## Calculated band gap, longitudinal speed of sound, elastic constant C11 and density of crystals that contain rubidium

For 8 crystals that contain rubidium I computed band gap, longitudinal speed of sound, elastic constant C11 and density at the PBEsol level in Quantum ESPRESSO 7.5. The table gives the values.

| crystal | structure | band gap (eV) | longitudinal speed of sound (km/s) | C11 (GPa) | density (g/cm³) |
|---|---|---|---|---|---|
| RbCaF3 | cubic perovskite | 6.51 | 5.1 | 115.5 | 3.5 |
| Rb2MoO4 | spinel | 4.57 | 4.0 | 77.1 | 4.1 |
| RbBr | rock salt | 4.23 | 2.6 | 33.5 | 3.4 |
| RbBr | CsCl type | 4.08 | 2.7 | 37.4 | 4.1 |
| RbI | rock salt | 3.79 | 2.2 | 27.3 | 3.6 |
| RbLaO2 | R-3m | 3.36 | 4.7 | 158.1 | 5.5 |
| Rb2MnF6 | Fm-3m | 2.55 | 2.8 | 29.5 | 3.7 |
| RbCu4S3 | P4/mmm | 0.00 | 4.1 | 101.0 | 5.3 |

The highest elastic constant C11 in the table belongs to RbLaO2 (158.1 GPa), the lowest to RbI (27.3 GPa). As a rule, the longitudinal speed of sound is higher where the elastic constant C11 is higher, though not in every case. This does not hold for RbBr (rock salt) and Rb2MnF6. Although RbBr (rock salt) has the higher elastic constant C11 (33.5 GPa against 29.5 GPa), its longitudinal speed of sound of 2.6 km/s is lower than that of Rb2MnF6, 2.8 km/s.